# Crystals of three elements and their calculated volume per atom and formation energy

The entries in the table are the volume per atom and formation energy of 16 crystals of three elements, computed with PBE in VASP. The mean atomic mass is simply obtained from the formula, whereas the other values come from the calculations.

```
crystal	mean atomic mass (u)	volume per atom (Å³)	formation energy (eV/atom)
Tm3Co6Sn5 (Immm)	103.85	18.14	-0.327
MgSnAs2 (R3m)	73.21	28.66	-0.261
Zr5Co3B (P6_3/mcm)	71.53	16.65	-0.256
CuAg3Au8 (C222)	163.58	20.35	0.103
CsGaSe3 (P2_1/c)	87.91	35.84	-0.802
DyGa6Ni6 (P6/mmm)	71.77	13.88	-0.463
Al5CuAg (P-6m2)	43.76	15.96	-0.016
V3Fe3C (Fd-3m)	47.48	11.13	-0.236
Zn2Hg3Te5 (Imm2)	137.05	33.72	-0.272
Ni4GeAs8 (I4_1/a)	69.75	17.46	-0.048
Li18Si3Pb5 (P3m1)	47.89	18.22	-0.249
Ti8Si5Ge3 (Pm)	46.33	15.57	-0.565
Sc5TiN6 (P-3m1)	29.72	11.14	-1.888
Lu2MnGa8 (P4/mmm)	87.51	18.13	-0.382
BaYO3 (Imma)	54.85	17.08	-2.750
Zn5Cd6Ni2 (I-43m)	86.06	17.03	-0.059
```

No clear trend links the formation energy to the mean atomic mass among the entries listed. The formation energy ranges from -2.750 eV/atom for BaYO3 to 0.103 eV/atom for CuAg3Au8.